**Calculated volume per atom and formation energy for crystals of space group C2/c**

For 16 crystals of space group C2/c the table gives volume per atom and formation energy. The numbers were calculated with PBE+U, run in VASP 6.6.1.

```
crystal,volume per atom (Å³),formation energy (eV/atom)
Cs3RbFe2O5,23.13,-1.66
Rb4Fe2O5,20.97,-1.68
Rb3NiGe2O7,18.99,-1.88
CsFe2F5,17.53,-2.68
Rb3Mn2O2F7,17.22,-2.54
KCrCoF6,15.78,-2.85
CaCrF5,14.82,-3.58
Sr3CrPtO6,14.41,-2.44
BaScNiF7,14.36,-3.64
CrSbO2F2,13.69,-2.45
MgCrF5,12.60,-3.35
CaCrGeO5,12.16,-2.49
V2PO5,11.80,-2.61
MnNiAg2O4,11.67,-1.01
Mn2SO4F2,11.12,-2.29
Co2SO4F2,11.00,-1.84
```

Knowing the volume per atom here tells you little about the formation energy. Looking at volume per atom, the range runs from 11.00 Å³ for Co2SO4F2 up to 23.13 Å³ for Cs3RbFe2O5.